The table below gives the minimum direct gaps of 12 crystals that contain antimony, calculated with r2SCAN0 in VASP 6.6.1. Each structure had already been relaxed with PBE, and these calculations were performed on the resulting geometries. Of the quantities tabulated, only the mean atomic mass is obtained from the formula rather than calculated.

| crystal | minimum direct gap (eV) | mean atomic mass (u) |
|---|---|---|
| Al2In3Sb3P2 (Imm2) | 1.673 | 83 |
| Ga2SbP (P-4m2) | 1.787 | 73 |
| AlGa3Sb4 (P3m1) | 1.498 | 90 |
| AlGaIn2Sb4 (Pmm2) | 1.408 | 102 |
| Al2B3Sb5 (I-4m2) | 1.429 | 70 |
| Al3SbAs2 (Pm) | 2.575 | 59 |
| Ag5HgSbO6 (P-31c) | 1.563 | 74 |
| LaZnSbO (P4/nmm) | 1.583 | 86 |
| B3SbP2 (Imm2) | 2.276 | 36 |
| PbSb2O6 (P-31m) | 4.677 | 61 |
| Ga4SbAsP2 (Pmm2) | 1.975 | 67 |
| Ga3SbP2 (Imm2) | 2.225 | 65 |

Taken as a whole, the table suggests that a smaller minimum direct gap usually accompanies a higher mean atomic mass. Al2In3Sb3P2 and Al2B3Sb5 illustrate an exception: the mean atomic mass of Al2In3Sb3P2 (83 u) is higher than that of Al2B3Sb5 (70 u), but the minimum direct gap of Al2In3Sb3P2 (1.673 eV) is larger than that of Al2B3Sb5 (1.429 eV). The comparison of PbSb2O6 with B3SbP2 gives a further counter-example. The mean atomic mass of PbSb2O6 is higher (61 u versus 36 u), yet its minimum direct gap is larger, at 4.677 eV as opposed to 2.276 eV. The minimum direct gap ranges from 1.408 eV for AlGaIn2Sb4 up to 4.677 eV for PbSb2O6.